This memo covers 10 crystals of space group P2_1/c. Their formation energy and band gap come from PBEsol calculations run in GPAW and are given in the table that follows. The mean atomic mass in the table is not a calculated result. It follows directly from the formula.

```
crystal    formation energy (eV/atom)  band gap (eV)  mean atomic mass (u)
GeTe2O6                        -1.329          3.622                    47
SrCrO4                         -2.419          2.743                    34
TiSnO4                         -2.283          1.922                    38
MgP4                           -0.327          0.351                    30
RhAs2                          -0.524          0.272                    84
TaInSe2S2                      -0.517          0.000                    86
Al9Pt2                         -0.468          0.000                    58
PdPtAs4                        -0.444          0.000                   100
CoCuTe4                        -0.169          0.000                   105
AgIrTe4                        -0.175          0.000                   135
```

The formation energy spans a range from -2.419 eV/atom for SrCrO4 up to -0.169 eV/atom for CoCuTe4. The table shows an inverse tendency between formation energy and band gap. A higher formation energy mostly comes with a smaller band gap. A counterexample: MgP4 (formation energy -0.327 eV/atom, band gap 0.351 eV) and TaInSe2S2 (formation energy -0.517 eV/atom, band gap 0.000 eV). The formation energy of MgP4 is higher, yet its band gap is larger. The mean formation energy is -2.010 eV/atom among the 3 crystals that contain oxygen and -0.375 eV/atom among those that do not.